Calculated basal-plane Drude plasma energy, density, c-axis product of resistivity and mean free path and phonon-limited resistivity at 300 K for crystals that contain molybdenum

This memo covers 10 crystals that contain molybdenum. For each one the table gives basal-plane Drude plasma energy, density, c-axis product of resistivity and mean free path and phonon-limited resistivity at 300 K, as calculated with r2SCAN in the unnamed plane-wave code.

| crystal | basal-plane Drude plasma energy (eV) | density (g/cm³) | c-axis product of resistivity and mean free path (×10⁻¹⁶ Ω m²) | resistivity from phonons at 300 K (μΩ cm) |
|---|---|---|---|---|
| WMo2 (P-3m1) | 7.806 | 13.215 | 7.09 | 5.54 |
| WMo2 (I4/mmm) | 7.948 | 13.228 | 6.70 | 5.84 |
| Ta2VMo3 (P4/mmm) | 7.837 | 12.211 | 7.61 | 6.18 |
| WMoC (P3m1) | 6.239 | 12.937 | 6.33 | 13.87 |
| VMo2N3 (R32) | 5.773 | 8.242 | 5.99 | 15.58 |
| TaWMoP3 (R3) | 4.231 | 10.304 | 8.41 | 16.46 |
| Al2Mo (P4/mmm) | 4.063 | 4.375 | 17.49 | 18.36 |
| TiTaMo2 (P4mm) | 6.732 | 10.687 | 8.82 | 18.44 |
| Al5Mo (R32) | 4.029 | 4.220 | 17.06 | 19.17 |
| TaNb2MoC2 (P3m1) | 3.968 | 9.902 | 15.61 | 22.34 |

The density is highest for WMo2 (I4/mmm), at 13.228 g/cm³, and lowest for Al5Mo, at 4.220 g/cm³. In most cases a higher density goes along with a higher basal-plane Drude plasma energy.

The trend breaks for TaNb2MoC2 and Al2Mo. With 9.902 g/cm³ against 4.375 g/cm³, the density of TaNb2MoC2 is higher, while its basal-plane Drude plasma energy of 3.968 eV is lower than the 4.063 eV of Al2Mo. Averaged over the 4 crystals that contain tungsten, the density is 12.421 g/cm³. The others average 8.273 g/cm³.